### Numerical results for crystals with the rock-salt structure: minimum direct gap, static permittivity and lattice parameter a

This table contains 7 crystals with the rock-salt structure. For each, the minimum direct gap, static permittivity and lattice parameter a were calculated with r2SCAN+D3(BJ)-ATM in the unnamed code.

```
crystal  minimum direct gap (eV)  static relative permittivity   a (Å)
NaI                          4.5                             7  6.4044
NaH                          5.3                             8  4.7514
MgO                          5.8                             9  4.1912
CaSe                         3.4                            11  5.9032
CaTe                         3.0                            11  6.3425
CaO                          4.6                            14  4.7790
SrO                          3.9                            16  5.1445
```

As a tendency, the crystals with the larger minimum direct gaps have the smaller lattice parameters a. The tendency does not hold for NaI compared with CaSe. Although the minimum direct gap of NaI is larger, at 4.5 eV against 3.4 eV, its lattice parameter a of 6.4044 Å is larger than the 5.9032 Å of CaSe. The 3 crystals that contain calcium have a mean minimum direct gap of 3.7 eV, the others a mean of 4.9 eV.